For 13 crystals that contain oxygen, we calculate the minimum direct gap and formation energy with PBE, running the calculations in CP2K, and collect the results in the table below. The mean atomic mass is simple arithmetic on the formula, not an output of the calculations.

| crystal | mean atomic mass (u) | minimum direct gap (eV) | formation energy (eV/atom) |
|---|---|---|---|
| LaScO3 (Pnma) | 46.37 | 4.11 | −3.4991 |
| Y3ClO4 (P4/mmm) | 45.77 | 2.17 | −3.2742 |
| LaTaO4 (R-3m) | 63.98 | 3.02 | −3.0377 |
| Lu4NbInO10 (Cc) | 66.72 | 2.98 | −2.9501 |
| ZrHfTiGeO8 (I-4) | 43.18 | 3.40 | −2.9022 |
| Sr3Zr2SnO9 (P4/mmm) | 47.20 | 2.79 | −2.8609 |
| Li2HfMoO6 (C2) | 38.43 | 2.70 | −2.4708 |
| ScInO3 (Cm) | 41.55 | 2.56 | −2.4550 |
| KTi2BiO6 (Pmm2) | 43.98 | 3.05 | −2.4541 |
| Ti2SnPb3O9 (Cm) | 65.34 | 2.13 | −1.9721 |
| HfCdCu2O4 (C2/m) | 60.25 | 1.28 | −1.7087 |
| Ca6SiGeO2 (Imm2) | 37.32 | 0.17 | −1.4735 |
| MgZn2Sn3O6 (P3m1) | 50.60 | 0.78 | −1.2517 |

Between Ca6SiGeO2, at 0.17 eV, and LaScO3, at 4.11 eV, lie the minimum direct gaps of all the other crystals. Crystals with a larger minimum direct gap mostly have a lower formation energy. Compare KTi2BiO6 with Y3ClO4. The minimum direct gap is larger for KTi2BiO6, 3.05 eV against 2.17 eV, and still the formation energy of KTi2BiO6 is higher: −2.4541 eV/atom against −3.2742 eV/atom. With a minimum direct gap of 2.17 eV against 2.13 eV, Y3ClO4 and Ti2SnPb3O9 look alike, yet their formation energies differ clearly: −3.2742 eV/atom for Y3ClO4, −1.9721 eV/atom for Ti2SnPb3O9.